## Maximum shift of a host atom and density of states near the Fermi level across point defects in crystals that contain ruthenium

For 10 point defects in crystals that contain ruthenium, the maximum shift of a host atom and density of states near the Fermi level were computed at the PBE level with VASP. The table gives the results.

| crystal | crystal structure | defect | max. shift of a host atom (Å) | DOS within 0.4 eV of the Fermi level (states/eV per atom) |
|---|---|---|---|---|
| Pt2Ru | Immm | Pt-on-Ru antisite, cell of 27 atoms | 0.070 | 1.44 |
| ScRu2 | P6_3/mmc | Ru vacancy (site 2 of 2), cell of 35 atoms | 0.031 | 1.06 |
| IrRu | P4/mmm | Ru vacancy, cell of 31 atoms | 0.017 | 1.02 |
| Ti2TaNbRu4 | P4/mmm | Ru-on-Ta antisite, cell of 32 atoms | 0.168 | 0.79 |
| Ru5Si3 | Pbam | Ru vacancy (next to 8 Ru and 6 Si), cell of 31 atoms | 0.159 | 0.74 |
| LiZn2Ru | Heusler | Ru-on-Li antisite, cell of 32 atoms | 0.029 | 0.63 |
| RuBiO3 | R3c | Ru-on-Bi antisite, cell of 30 atoms | 0.420 | 0.61 |
| MgRuN2 | R3m | H interstitial, cell of 29 atoms | 0.242 | 0.50 |
| TiRuO4 | P-42_1m | O interstitial, cell of 25 atoms | 0.496 | 0.49 |
| Ni3RuSi8 | Pm-3m | Ni vacancy, cell of 23 atoms | 0.339 | 0.26 |

The density of states near the Fermi level and the maximum shift of a host atom tend to move in opposite directions. Where the density of states near the Fermi level is higher, the maximum shift of a host atom is mostly smaller. An exception appears between the Pt-on-Ru antisite in Pt2Ru (density of states near the Fermi level 1.44 states/eV per atom, maximum shift of a host atom 0.070 Å) and the Ru vacancy in IrRu (density of states near the Fermi level 1.02 states/eV per atom, maximum shift of a host atom 0.017 Å). The density of states near the Fermi level is higher for the Pt-on-Ru antisite in Pt2Ru, but its maximum shift of a host atom is larger. The maximum shift of a host atom is largest for the O interstitial in TiRuO4 at 0.496 Å and smallest for the Ru vacancy in IrRu at 0.017 Å.